# Table of refractive index, Poisson's ratio and density for crystals that contain oxygen

This entry collects refractive index, Poisson's ratio and density of 10 crystals that contain oxygen, each obtained with PBE in VASP.

```
crystal	structure	long-wavelength refractive index	Poisson's ratio	density (g/cm³)
Mg2Se3C2O3	C2	1.96	0.3888	2.887
LuAlGa2O6	R3	2.05	0.3039	6.889
LaLuAl2O6	R3	2.06	0.2404	7.145
ScAlGa2O6	R3	2.07	0.3003	5.018
Ba2HfO4	I4/mmm	2.09	0.2696	7.177
BaSrHf2O6	Cmmm	2.12	0.2389	7.778
MgTiO3	R3c	2.24	0.2876	3.806
Ba2TaGaO6	P4/mmm	2.27	0.2347	7.554
ScGaCu2O4	P-3m1	2.43	0.3424	5.161
Ta2Zn2O7	Fd-3m	2.45	0.2836	7.361
```

- A higher Poisson's ratio generally goes with a lower density across these crystals.
- LuAlGa2O6 and MgTiO3 go against this tendency: LuAlGa2O6 has the higher Poisson's ratio (0.3039 against 0.2876), yet its density is higher (6.889 g/cm³ against 3.806 g/cm³).
- A close Poisson's ratio, 0.2876 against 0.2836, does not give MgTiO3 and Ta2Zn2O7 a close density, which is 3.806 g/cm³ against 7.361 g/cm³.
- The mean Poisson's ratio is 0.2477 for the 3 crystals that contain barium and 0.3067 for all others.
- The Poisson's ratio ranges from 0.2347 for Ba2TaGaO6 to 0.3888 for Mg2Se3C2O3.